The density and mean nearest-neighbour distance shown for these 7 crystals that contain oxygen come from SevenNet-l3i5 calculations run in SevenNet. Unlike the other columns, the mean atomic mass follows directly from the formula.

```json
[
  {"crystal": "NbAsO5", "structure": "Cc", "density (g/cm³)": 4.66, "mean atomic mass (u)": 35.4, "mean nearest-neighbour distance (Å)": 1.81},
  {"crystal": "Si2N2O", "structure": "Imm2", "density (g/cm³)": 2.71, "mean atomic mass (u)": 20.0, "mean nearest-neighbour distance (Å)": 1.68},
  {"crystal": "NaTa3O8", "structure": "Pmmn", "density (g/cm³)": 6.50, "mean atomic mass (u)": 57.8, "mean nearest-neighbour distance (Å)": 1.92},
  {"crystal": "Lu2SeO2", "structure": "P-3m1", "density (g/cm³)": 9.39, "mean atomic mass (u)": 92.2, "mean nearest-neighbour distance (Å)": 2.37},
  {"crystal": "Hf4TeS3O20", "structure": "Pm", "density (g/cm³)": 4.52, "mean atomic mass (u)": 44.9, "mean nearest-neighbour distance (Å)": 1.67},
  {"crystal": "NbVO4", "structure": "Pmmm", "density (g/cm³)": 4.94, "mean atomic mass (u)": 34.6, "mean nearest-neighbour distance (Å)": 2.00},
  {"crystal": "Ba2SnO4", "structure": "I4/mmm", "density (g/cm³)": 6.33, "mean atomic mass (u)": 65.3, "mean nearest-neighbour distance (Å)": 2.26}
]
```

At 2.37 Å, the mean nearest-neighbour distance of Lu2SeO2 is the largest in the table. That of Hf4TeS3O20, at 1.67 Å, is the smallest. In most cases, a crystal with a higher density also has a larger mean nearest-neighbour distance. One exception is NaTa3O8. It has a higher density than NbVO4, 6.50 g/cm³ against 4.94 g/cm³, but a smaller mean nearest-neighbour distance, 1.92 Å against 2.00 Å.